Surface energy, band gap and mean nearest-neighbour distance across a set of films with (110) faces that contain arsenic

The table below lists the calculated surface energy, band gap and mean nearest-neighbour distance of 8 films with (110) faces that contain arsenic, obtained with PBE in Quantum ESPRESSO.

| crystal | crystal structure | film | surface energy (J/m²) | band gap (eV) | mean nearest-neighbour distance (Å) |
|---|---|---|---|---|---|
| Cd2As2O7(110) | C2/m | 16.7 Å | 0.35 | 1.7 | 1.824 |
| InAs(110) | zinc blende | 8.8 Å | 0.44 | 0.8 | 2.659 |
| Ga2AsP(110) | Pmc2_1 | 6.9 Å | 0.53 | 1.3 | 2.362 |
| BaNi2As2(110) | C2/m | 11.8 Å | 0.57 | 0.0 | 2.499 |
| AlAs(110) | zinc blende | 8.1 Å | 0.70 | 1.2 | 2.457 |
| Mo5As4(110) | I4/m | 6.8 Å | 1.05 | 0.0 | 2.563 |
| MnNiAs(110) | half-Heusler | 10.0 Å | 1.28 | 0.0 | 2.401 |
| TaAsP(110) | C2/m | 12.3 Å | 1.37 | 0.0 | 2.554 |

In this set the surface energy and the band gap pull in opposite directions: where the surface energy is higher, the band gap is mostly smaller. Not every crystal follows this pattern. Compare Ga2AsP(110) and InAs(110), whose surface energy values are 0.53 J/m² and 0.44 J/m², respectively. Although the surface energy of Ga2AsP(110) is higher, its band gap (1.3 eV) is larger than that of InAs(110) (0.8 eV). At one end of the range sits TaAsP(110), with a surface energy of 1.37 J/m². At the other end is Cd2As2O7(110), with 0.35 J/m².